Mean nearest-neighbour distance and formation energy across a set of crystals that contain oxygen

The table below lists the mean nearest-neighbour distance and formation energy of 18 crystals that contain oxygen, which I calculated with r2SCAN+rVV10 in the unnamed code.

| crystal | mean nearest-neighbour distance (Å) | formation energy (eV/atom) |
|---|---|---|
| Pb2Sb2O5 (P-3m1) | 2.40 | -0.932 |
| BaHf2PbO6 (P4/mmm) | 2.24 | -3.252 |
| Ba2VInO6 (P4/mmm) | 2.13 | -2.690 |
| CaTi2PbO6 (P4/mmm) | 2.09 | -3.019 |
| HfO2 (P4_2/mnm) | 2.08 | -3.810 |
| MgGeSn4O6 (Pmm2) | 2.08 | -1.542 |
| ZrHf3O8 (P-1) | 2.06 | -3.814 |
| ZnCdSn2O6 (R3) | 2.05 | -1.697 |
| SrSb2O6 (P-31m) | 2.05 | -2.136 |
| NbSn2BiO6 (Pmm2) | 2.05 | -1.744 |
| PbGeO3 (R32) | 2.02 | -1.364 |
| KNaLi6Pb2O8 (P1) | 2.01 | -1.701 |
| Li2TaNbO6 (C2/c) | 1.98 | -2.835 |
| YTaO4 (P2/c) | 1.97 | -3.627 |
| SrCu2O2 (I4_1/amd) | 1.95 | -1.551 |
| Sc2TaVO8 (I-4) | 1.87 | -3.330 |
| ZnWO4 (I4_1/a) | 1.84 | -2.058 |
| PdIClO8 (R3) | 1.67 | 0.028 |

In this table the formation energy and the mean nearest-neighbour distance showed no clear relation. Pb2Sb2O5 had the largest mean nearest-neighbour distance in the table (2.40 Å), and PdIClO8 had the smallest mean nearest-neighbour distance (1.67 Å).